## Calculated transverse speed of sound and shear modulus for crystals of three elements

This table covers transverse speed of sound and shear modulus for 16 crystals of three elements. The numbers come from calculations. They were run in VASP 6.6.1 with r2SCAN.

```
crystal	transverse speed of sound (km/s)	shear modulus (GPa)
Ta2VN3 (R32)	4.5	248.3
KTaO3 (cubic perovskite)	4.4	135.0
Al2RhRu (P4/mmm)	4.0	130.1
NbCoSi (half-Heusler)	4.2	118.0
ZrAlC2 (P4/mmm)	4.6	108.1
SrNbO3 (cubic perovskite)	4.0	90.1
ScNiSb (half-Heusler)	3.3	73.2
Si5GeSn2 (Amm2)	3.6	51.6
Y2C3N6 (C2/m)	3.6	46.6
CaMgSe2 (P4/mmm)	3.2	39.3
Ca4Se3S (Pm-3m)	3.1	34.7
Pb2TeSe (P4/mmm)	1.9	27.7
InAlSb2 (P3m1)	2.3	26.7
AlGaBi2 (P3m1)	1.9	24.9
BaSrPb4 (P2/m)	1.5	17.0
K4ICl3 (Pm-3m)	2.0	8.9
```

Among these crystals, Ta2VN3 has the highest shear modulus. K4ICl3 has the lowest one. Compare the transverse speed of sound with the shear modulus. Crystals with a higher transverse speed of sound mostly have a higher shear modulus too. This is a tendency, not a rule. Not every pair fits. ZrAlC2 has the higher transverse speed of sound, 4.6 km/s compared with 4.4 km/s for KTaO3. Its shear modulus, 108.1 GPa, is lower than the 135.0 GPa of KTaO3.